# Calculated transverse speed of sound and volume per atom of crystals of four elements

The following table contains calculated values of transverse speed of sound and volume per atom for 12 crystals of four elements. The calculations were carried out in UPET with PET-OMat-S.

| crystal | transverse speed of sound (km/s) | volume per atom (Å³) |
|---|---|---|
| Cs2Rb2Au7Sn2 (R3m) | 1.138 | 32.443 |
| CdAg2SnSe4 (Ama2) | 1.315 | 29.326 |
| K4NiPdAs4 (C2/m) | 1.733 | 28.299 |
| La6In2CN (Fm-3m) | 2.499 | 28.044 |
| Mg3TeSeS (P3m1) | 2.185 | 27.924 |
| LaYRh2As2 (Pmm2) | 1.696 | 21.322 |
| Ni2Pt2SiGe (P4mm) | 1.991 | 13.408 |
| NbAg2BiO6 (R-3) | 2.680 | 13.393 |
| ZrHf2CN2 (P-3m1) | 3.668 | 12.126 |
| CrW4MoN6 (P1) | 3.171 | 10.041 |
| Li2VGaO4 (C2/m) | 3.830 | 9.364 |
| TiV2Cr2N5 (C2/m) | 4.304 | 8.932 |

The smallest volume per atom in this set, 8.932 Å³, belongs to TiV2Cr2N5, and the largest volume per atom, 32.443 Å³, belongs to Cs2Rb2Au7Sn2. In general, the transverse speed of sound tends to be lower where the volume per atom is larger. This is a tendency, not a strict rule. An exception to this tendency is formed by La6In2CN and LaYRh2As2. The volume per atom of La6In2CN is larger (28.044 Å³ against 21.322 Å³), yet its transverse speed of sound (2.499 km/s) is higher than that of LaYRh2As2 (1.696 km/s).